The table lists transverse speed of sound and volume per atom for 14 crystals that contain platinum, all calculated at the MEAM level with LAMMPS.

| crystal | structure | transverse speed of sound (km/s) | volume per atom (Å³) |
|---|---|---|---|
| NiPt7 | P2/m | 1.8 | 14.59 |
| V8Pt | I4/mmm | 2.8 | 14.01 |
| CoPt | WC type | 2.2 | 13.63 |
| Ni3Pt5 | Cmm2 | 2.0 | 13.62 |
| CoPt | Pmma | 2.2 | 13.52 |
| CoPt | C2/m | 2.1 | 13.49 |
| Cu3Pt2 | R-3m | 2.0 | 13.44 |
| Ni4Pt3 | C2/m | 2.1 | 12.83 |
| Cu4Pt | R-3m | 2.1 | 12.75 |
| Cu4Pt | Immm | 2.0 | 12.54 |
| Cu5Pt | P2/m | 2.1 | 12.49 |
| Cu5Pt | Cmmm | 2.0 | 12.40 |
| Co7Pt | Fm-3m | 2.9 | 12.09 |
| Ni5Pt | C2/m | 2.7 | 11.74 |

Between Ni5Pt (11.74 Å³) and NiPt7 (14.59 Å³) lies the whole spread of volume per atom in this table. Here the transverse speed of sound gives no useful hint about the volume per atom.